**Crystals of space group P3m1: mean nearest-neighbour distance and density**

Calculations with rev-vdW-DF2 in VASP 6.6.1 were performed for 15 crystals of space group P3m1, and the resulting mean nearest-neighbour distance and density are collected in the table below. Unlike the other columns, the mean atomic mass was not calculated but derived from the formula.

| crystal | mean nearest-neighbour distance (Å) | density (g/cm³) | mean atomic mass (u) |
|---|---|---|---|
| HgPbTe2 | 2.9200 | 7.155 | 166 |
| ScInGe2Te5 | 2.9143 | 5.998 | 105 |
| Sn5Se7S3 | 2.6920 | 5.441 | 83 |
| TiPt4Te6Se4 | 2.6558 | 8.914 | 127 |
| HfMoTeSe3 | 2.6462 | 7.540 | 106 |
| Pt2MoTe3Se3 | 2.6176 | 8.769 | 123 |
| Pt5Te3Se6S | 2.5806 | 9.594 | 124 |
| CdHgS2 | 2.5604 | 6.022 | 94 |
| HfWSeS3 | 2.5037 | 7.333 | 90 |
| Nb4TeS7 | 2.5006 | 4.994 | 60 |
| Ge2Sn3Pb3C4 | 2.3080 | 7.457 | 98 |
| Ni2SeS | 2.2255 | 5.707 | 57 |
| TaSi7Ge4C4 | 2.1285 | 4.989 | 45 |
| Si6Ge3Pb2C5 | 2.1117 | 5.610 | 54 |
| Al2GaB3N6 | 1.7269 | 4.014 | 20 |

- Of the crystals listed, Pt5Te3Se6S has the highest density, at 9.594 g/cm³, and Al2GaB3N6 the lowest, at 4.014 g/cm³.
- Crystals with a higher density mostly have a higher mean atomic mass as well.
- This does not hold for HfMoTeSe3 and HgPbTe2. The density of HfMoTeSe3 is higher (7.540 g/cm³ against 7.155 g/cm³), but its mean atomic mass is lower (106 u against 166 u).
- Despite its heavier atoms, HgPbTe2 is less dense than HfMoTeSe3. Each atom of HgPbTe2 occupies more room (38.47 Å³ against 23.45 Å³), and because density equals mean atomic mass over volume per atom, this accounts for the difference.
- The tendency is also not followed by HfWSeS3 and ScInGe2Te5. For HfWSeS3, the density (7.333 g/cm³) is higher than for ScInGe2Te5 (5.998 g/cm³), but the mean atomic mass (90 u) is lower than for ScInGe2Te5 (105 u).
- ScInGe2Te5 is the less dense of the two although its atoms are heavier. This is explained by the larger volume per atom of ScInGe2Te5, 29.01 Å³ against 20.28 Å³ for HfWSeS3. Since density is the mean atomic mass divided by the volume per atom, the larger volume outweighs the larger mass.
- A mean density of 9.092 g/cm³ is found for the 3 crystals that contain platinum, compared with 6.022 g/cm³ for the rest.